Below are the ionisation energy and electron affinity of 17 films with (11-20) faces. The calculations used PBE as implemented in GPAW 26.7.0. Before the calculations, each structure was relaxed using PBEsol.

```
crystal,crystal structure,film,ionisation energy (eV),electron affinity (eV)
Al2GaInP4(11-20),P3m1,7.8 Å,5.54,3.640
Zn4HgTe2Se3(11-20),R3m,8.3 Å,5.30,3.844
AlGaSbP(11-20),R3m,6.1 Å,5.02,4.943
RbTiPBr2(11-20),P-6m2,4.2 Å,3.26,2.679
Zn2SeS(11-20),R3m,3.9 Å,5.89,2.960
Mg4TeSeS2(11-20),P3m1,6.3 Å,5.81,3.202
LiAg2BrCl2(11-20),P3m1,5.8 Å,6.35,4.224
ZnS(11-20),wurtzite,3.8 Å,6.29,2.880
SiGe2Sn(11-20),R3m,"8.2 Å, H-capped",4.53,3.475
CdS(11-20),wurtzite,8.3 Å,6.18,4.219
KTlBr2(11-20),P-3m1,6.8 Å,5.26,2.396
TiSiC2(11-20),P3m1,8.1 Å,4.30,3.332
GeTe(11-20),R3m,6.2 Å,4.69,4.101
Al2InAs3(11-20),P3m1,6.2 Å,5.21,4.844
MgCdSeS(11-20),P3m1,4.2 Å,6.39,3.449
Hg3Te2Se(11-20),P3m1,6.8 Å,4.92,4.143
Al3GaO6(11-20),R-3,4.8 Å,6.85,3.934
```

AlGaSbP(11-20) has the largest electron affinity in the table, 4.943 eV, and KTlBr2(11-20) has the smallest electron affinity, 2.396 eV. The ionisation energy does not follow the electron affinity in any clear way here. Averaged over the 4 crystals that contain aluminium, the electron affinity is 4.340 eV. For the rest it is 3.454 eV.